## Results for crystals of four elements: mean nearest-neighbour distance and bulk modulus

This table holds calculated mean nearest-neighbour distance and bulk modulus for 9 crystals of four elements. The calculations were done in VASP at the LDA level.

| crystal | structure | mean nearest-neighbour distance (Å) | bulk modulus (GPa) |
|---|---|---|---|
| YSc2AlN4 | Pmmm | 2.1566 | 217 |
| LuAl2GaO6 | R3 | 1.9137 | 212 |
| BaLaFe2O6 | Fm-3m | 2.0665 | 201 |
| NbAlPb2O6 | P4/mmm | 2.0649 | 199 |
| AlGaPN | P3m1 | 2.0457 | 125 |
| Al2GaInP4 | P3m1 | 2.3710 | 84 |
| Cd6TeSe3S2 | P3m1 | 2.5690 | 58 |
| CsBa2PCl2 | P-6m2 | 3.2145 | 30 |
| CsPbBrCl2 | P4/mmm | 3.0207 | 28 |

If one sorts the crystals by mean nearest-neighbour distance, the bulk modulus mostly moves the other way: a larger mean nearest-neighbour distance tends to come with a lower bulk modulus. The tendency does not hold for YSc2AlN4 and AlGaPN. With 2.1566 Å against 2.0457 Å, YSc2AlN4 has the larger mean nearest-neighbour distance, but with 217 GPa against 125 GPa, its bulk modulus is higher. BaLaFe2O6 and AlGaPN have nearly the same mean nearest-neighbour distance (2.0665 Å and 2.0457 Å) but clearly different bulk modulus (201 GPa and 125 GPa).